## Point defects in crystals that contain silicon: outward shift of the neighbours, maximum shift of a host atom, defect formation energy and density of states near the Fermi level

Listed here are 13 point defects in crystals that contain silicon and their outward shift of the neighbours, maximum shift of a host atom, defect formation energy and density of states near the Fermi level, each value calculated by Quantum ESPRESSO 7.5 with PBEsol.

| crystal | crystal structure | defect | mean outward shift of neighbours (Å) | max. shift of a host atom (Å) | defect formation energy (eV) | DOS within 0.4 eV of the Fermi level (states/eV per atom) |
|---|---|---|---|---|---|---|
| LaRu2Si2 | I4/mmm | Si-on-Ru antisite, cell of 25 atoms | 0.105 | 0.122 | 1.7 | 0.56 |
| W2Mo2Si7Ge | Pm | Ge-on-Mo antisite (site 2 of 2), cell of 24 atoms | 0.060 | 0.091 | 5.5 | 0.30 |
| Si | I4_1/amd | Si vacancy, cell of 31 atoms | 0.027 | 0.104 | 1.1 | 0.35 |
| BaSi2 | P6/mmm | Ba vacancy, cell of 35 atoms | 0.014 | 0.058 | 3.1 | 0.56 |
| PdPtSi | I-4m2 | Pd-on-Pt antisite, cell of 24 atoms | 0.014 | 0.014 | 0.2 | 0.42 |
| TiTaNb2Si4 | Pmm2 | Si-on-Ti antisite, cell of 32 atoms | -0.006 | 0.208 | 1.9 | 0.49 |
| W3Si4Ge2 | Fmm2 | Si vacancy (next to 5 Si and 5 W), cell of 26 atoms | -0.010 | 0.165 | 2.8 | 0.34 |
| ZrTiSi2 | Pmn2_1 | Si vacancy (next to 2 Si, 4 Ti and 3 Zr), cell of 31 atoms | -0.014 | 0.105 | 3.1 | 0.51 |
| TiSi | Cmmm | Si-on-Ti antisite, cell of 32 atoms | -0.022 | 0.206 | 2.5 | 0.60 |
| Zr3W2Si3 | P6_3/mcm | Si vacancy, cell of 31 atoms | -0.039 | 0.612 | 3.2 | 0.54 |
| Ru2Si | Pnma | Ru vacancy (site 2 of 2), cell of 23 atoms | -0.051 | 0.234 | 1.9 | 0.86 |
| CoNi3Si8 | Pm-3m | Ni vacancy, cell of 23 atoms | -0.052 | 0.238 | 2.6 | 0.23 |
| Ta5Si3 | I4/mcm | Ta vacancy (4-fold site), cell of 31 atoms | -0.208 | 0.210 | 1.7 | 0.36 |

Maximum shift of a host atom spans from 0.014 Å for the Pd-on-Pt antisite in PdPtSi to 0.612 Å for the Si vacancy in Zr3W2Si3. Crystals with a larger maximum shift of a host atom mostly have a smaller outward shift of the neighbours, with some exceptions. One exception: the maximum shift of a host atom of the Si-on-Ru antisite in LaRu2Si2 is larger than that of the Ba vacancy in BaSi2, 0.122 Å against 0.058 Å, yet its outward shift of the neighbours, 0.105 Å, is larger than 0.014 Å. With maximum shift of a host atom at 0.206 Å for the Si-on-Ti antisite in TiSi and 0.210 Å for the Ta vacancy in Ta5Si3, outward shift of the neighbours still separates them: -0.022 Å and -0.208 Å. Maximum shift of a host atom averages 0.289 Å over the 3 crystals that contain tungsten and 0.150 Å over the remaining ones.